**Crystals of space group C2/m and their volume per atom and density**

This section reports the volume per atom and density of 10 crystals of space group C2/m. The values were computed at the r2SCAN level using VASP. Unlike the other columns, the mean atomic mass comes from the formula alone.

| crystal | volume per atom (Å³) | mean atomic mass (u) | density (g/cm³) |
|---|---|---|---|
| Pb | 32.42 | 207.20 | 10.61 |
| Cs | 123.66 | 132.91 | 1.78 |
| NbAs2 | 18.21 | 80.92 | 7.38 |
| Se | 23.05 | 78.97 | 5.69 |
| AgO2 | 11.40 | 46.62 | 6.79 |
| NiO2 | 9.95 | 30.23 | 5.04 |
| Si | 20.13 | 28.09 | 2.32 |
| Ti3O5 | 10.86 | 27.95 | 4.27 |
| TiO2 | 11.00 | 26.62 | 4.02 |
| C | 9.15 | 12.01 | 2.18 |

The mean atomic mass and the volume per atom tend to increase together. The tendency does not hold for AgO2 and Si: AgO2 has the higher mean atomic mass, 46.62 u against 28.09 u, but a smaller volume per atom, 11.40 Å³ against 20.13 Å³. The volume per atom ranges from 9.15 Å³ for C to 123.66 Å³ for Cs.